### Crystals that contain platinum: shear modulus and minimum optical phonon frequency

This screening covers 16 crystals that contain platinum. For each crystal, the shear modulus and minimum optical phonon frequency were computed at the EAM level using LAMMPS.

\begin{tabular}{lrrr}
\hline
crystal & structure & shear modulus (GPa) & min. optical phonon at Γ (cm⁻¹) \\
\hline
CoPt & Imm2 & 66.7 & 85.66 \\
Co2PdPt & Cmmm & 66.4 & 58.66 \\
Co3PdPt2 & P4/mmm & 66.1 & 67.61 \\
Pd3Pt2 & Immm & 64.0 & 67.01 \\
Co9Ni2Pt & P4/mmm & 61.6 & 84.70 \\
AlPt3 & Cu3Au type & 60.8 & 93.15 \\
Pd3Pt & Cu3Au type & 60.2 & 121.28 \\
Ni2PdPt & C2/m & 57.1 & 103.55 \\
CoNiCuPt & P4mm & 56.6 & 104.71 \\
Fe7Pd6Pt & P4/mmm & 55.9 & 34.18 \\
Fe2Co3Pt3 & P-4m2 & 54.3 & 88.23 \\
Fe2Ni3Pt3 & Pmm2 & 49.2 & 71.23 \\
Fe2CoNi2Pt3 & Pmm2 & 49.0 & 83.24 \\
AgAuPt2 & P2/m & 46.8 & 57.53 \\
Ag3Pt & Pmmm & 42.3 & 74.45 \\
Cu9Au2Pt & P-3m1 & 32.0 & 56.36 \\
\hline
\end{tabular}

Minimum optical phonon frequency and shear modulus show no clear relation in this table. In minimum optical phonon frequency, Co2PdPt and AgAuPt2 are almost the same, with 58.66 cm⁻¹ and 57.53 cm⁻¹. In shear modulus, they differ markedly, with 66.4 GPa and 46.8 GPa.